# Results for point defects in crystals that contain tellurium: maximum shift of a host atom and outward shift of the neighbours

Listed here are the maximum shift of a host atom and outward shift of the neighbours of 10 point defects in crystals that contain tellurium, as obtained from PBE+D3(BJ) calculations run in Quantum ESPRESSO.

```
crystal,crystal structure,defect,max. shift of a host atom (Å),mean outward shift of neighbours (Å)
PbBi4Te7,P-3m1,"Pb-on-Bi antisite (site 1 of 2), cell of 36 atoms",0.0,0.04
Sb2Te3,R-3m,"Te-on-Sb antisite, cell of 35 atoms",0.1,0.03
Bi3Te2Se,P3m1,"Se-on-Bi antisite (site 6 of 6), cell of 36 atoms",0.1,-0.03
BiSb3Te6,R3m,"Bi-on-Sb antisite (site 1 of 3), cell of 30 atoms",0.1,0.05
Ga3InTeSe3,P3m1,"Se vacancy (site 1 of 3), −2.4% biaxial strain in the (0001) plane, cell of 31 atoms",0.2,-0.17
Al4TeSe2S,P3m1,"Se vacancy (site 1 of 2), cell of 31 atoms",0.2,-0.23
AlCuSb2Te5,P3m1,"Al-on-Cu antisite, cell of 36 atoms",0.3,0.04
Ga2In2TeSe3,P3m1,"Se vacancy (site 2 of 3), −3% biaxial strain in the (0001) plane, cell of 31 atoms",0.3,-0.30
Bi2SbTe3,P3m1,"Bi vacancy (site 3 of 4), cell of 35 atoms",0.4,-0.41
GaIn3Te2Se2,P3m1,"In vacancy (site 3 of 3), cell of 31 atoms",1.3,-0.76
```

On the whole, a larger outward shift of the neighbours goes together with a smaller maximum shift of a host atom in this table. Compare the Al-on-Cu antisite in AlCuSb2Te5 with the Se-on-Bi antisite in Bi3Te2Se. The outward shift of the neighbours of the Al-on-Cu antisite in AlCuSb2Te5 is larger (0.04 Å against -0.03 Å), while its maximum shift of a host atom is larger (0.3 Å against 0.1 Å), contrary to the tendency.